A survey of Young's modulus and bulk modulus in crystals that contain arsenic

All entries in the table below, the Young's modulus and bulk modulus of 15 crystals that contain arsenic, are results of calculations with PBE performed in VASP.

| crystal | Young's modulus (GPa) | bulk modulus (GPa) |
|---|---|---|
| RuAs4 (P2_1/c) | 164.21 | 109.7 |
| ScAsO4 (I4_1/amd) | 173.79 | 140.6 |
| Al3AsP2 (P3m1) | 112.14 | 77.2 |
| Al3Ga2Sb4As (Imm2) | 76.00 | 50.2 |
| B4SbAs2P (P-42m) | 267.53 | 127.1 |
| Al2GaSb2As (Imm2) | 78.78 | 52.1 |
| K4Ag2SbAs (Amm2) | 23.44 | 18.4 |
| Li2AsPSe4 (P1) | 33.52 | 19.4 |
| Al2BiAs (P-4m2) | 72.98 | 50.1 |
| Al2SbAs (Cm) | 84.14 | 57.2 |
| Sn4AsP3 (Pm-3m) | 94.09 | 71.4 |
| K2Ca2BiAs (P4mm) | 24.66 | 18.7 |
| Al2InAsP2 (Cm) | 98.68 | 69.7 |
| Al2Ga2Sb3As (Pm) | 77.11 | 50.9 |
| Zr4Co4Sb3As (P-43m) | 196.87 | 138.2 |

Of the crystals in the table, ScAsO4 has the highest bulk modulus, at 140.6 GPa, and K4Ag2SbAs the lowest, at 18.4 GPa. As a rule, crystals with a higher Young's modulus also tend to have a higher bulk modulus, though the tendency is not strict. Compare B4SbAs2P with ScAsO4. Although B4SbAs2P has the higher Young's modulus (267.53 GPa versus 173.79 GPa), its bulk modulus of 127.1 GPa is lower than that of ScAsO4, which is 140.6 GPa.